# Calculated formation energy, volume per atom and net spin moment per atom of crystals of space group P4/mmm that contain cobalt

The formation energy, volume per atom and net spin moment per atom of 13 crystals of space group P4/mmm that contain cobalt were computed at the PBE level with VASP 6.6.1. The table below gives the results. The mean atomic mass column followed directly from each formula and was not calculated.

| crystal | formation energy (eV/atom) | volume per atom (Å³) | mean atomic mass (u) | net moment per atom (μB) |
|---|---|---|---|---|
| Mn2FeCo | 0.03 | 11.4 | 56 | 1.77 |
| TaAl2CoNi8 | -0.41 | 11.6 | 64 | 0.11 |
| AlFe2Co3 | -0.24 | 11.6 | 53 | 1.60 |
| Fe8Co7Pt | -0.07 | 11.8 | 66 | 2.17 |
| Ga2Co12IrSn | 0.02 | 11.9 | 72 | 0.97 |
| Fe5Co3Pt2 | -0.11 | 12.5 | 85 | 2.02 |
| ScCo2CuS4 | -0.43 | 15.6 | 44 | 0.15 |
| Ta4Co2WMo | -0.11 | 15.8 | 140 | 0.25 |
| Zr4CoPt15 | -0.82 | 16.2 | 168 | 0.14 |
| Lu4Ga16Co3 | -0.47 | 17.1 | 87 | 0.00 |
| Y2Ga8Co | -0.49 | 18.3 | 72 | 0.00 |
| Zr8CdCoPd2 | -0.32 | 20.4 | 93 | 0.06 |
| Y4In16Fe2Co | -0.23 | 23.2 | 103 | 0.00 |

The net spin moment per atom mostly fell as the volume per atom rose across the table. Fe5Co3Pt2 and TaAl2CoNi8 went against this tendency. Fe5Co3Pt2 had the larger volume per atom (12.5 Å³ against 11.6 Å³), yet its net spin moment per atom (2.02 μB) was larger than that of TaAl2CoNi8 (0.11 μB).

The comparison of Fe8Co7Pt with Mn2FeCo also went against the tendency: with the larger volume per atom of the two (11.8 Å³ against 11.4 Å³), Fe8Co7Pt still had the larger net spin moment per atom (2.17 μB against 1.77 μB). The mean net spin moment per atom was 1.51 μB for the 5 crystals that contain iron and 0.21 μB for all other entries. PBE usually gives volumes slightly larger than measured, and so densities slightly too low. Whether every crystal listed here can be synthesised was not established by the calculations. Some are known only as hypothetical structures.